Below are elastic constant C44 and elastic constant C11 for 8 crystals that contain copper. All values come from PET-OMAD-S calculations run in UPET 0.3.1.

```
crystal,structure,C44 (GPa),C11 (GPa)
Na4MgCu,I422,7,19.1
CuBr,wurtzite,8,66.2
InCuO2,R-3m,13,176.1
NbCu3Se4,I-42m,17,89.0
ZnCu2GeTe4,I-42m,31,72.7
Cu6RhIr,P-6m2,41,262.2
Al2NiCu,Heusler,98,158.5
TaCuW2,F-43m,115,232.1
```

The elastic constant C11 ranges from 19.1 GPa for Na4MgCu to 262.2 GPa for Cu6RhIr. Most crystals with a higher elastic constant C11 also have a higher elastic constant C44, with some exceptions. Compare InCuO2 and ZnCu2GeTe4. With 176.1 GPa, the elastic constant C11 of InCuO2 is higher than the 72.7 GPa of ZnCu2GeTe4, yet its elastic constant C44, 13 GPa, is lower than 31 GPa.